### Crystals that contain scandium: calculated minimum direct gaps

We used VASP with HSE06 to calculate the minimum direct gaps of 14 crystals that contain scandium, and the table summarizes what came out. All structures were relaxed with LDA before these calculations. The column of mean atomic masses is derived from the formulas, not from the calculations.

| crystal | structure | minimum direct gap (eV) | mean atomic mass (u) |
|---|---|---|---|
| ScAlO3 | R3c | 6.96 | 24.0 |
| LaScO3 | P3m1 | 5.53 | 46.4 |
| Sc2AlBiO6 | R3 | 4.15 | 42.2 |
| ScAlN2 | R-3m | 3.94 | 25.0 |
| CuScO2 | P6_3/mmc | 3.83 | 35.1 |
| ScZnInO4 | R3m | 3.63 | 41.3 |
| ScAlN2 | P-6m2 | 3.10 | 25.0 |
| Sc2TiGeO6 | R3 | 2.75 | 30.6 |
| Sc2AlInN4 | P2/m | 2.72 | 36.0 |
| YScAlN3 | P3m1 | 2.54 | 33.8 |
| Sc2InN3 | P-3m1 | 2.14 | 41.1 |
| Sc3InN4 | Pm-3m | 1.76 | 38.2 |
| Sc2AlN3 | Cmcm | 1.64 | 26.5 |
| Sc2InN3 | I4/mmm | 1.59 | 41.1 |

Across this set, knowing the mean atomic mass of a crystal says little about its minimum direct gap. The largest minimum direct gap in the table belongs to ScAlO3, at 6.96 eV, while Sc2InN3 (I4/mmm) has the smallest, at 1.59 eV. The mean minimum direct gap is 4.47 eV among the 6 crystals that contain oxygen and 2.43 eV among those that do not.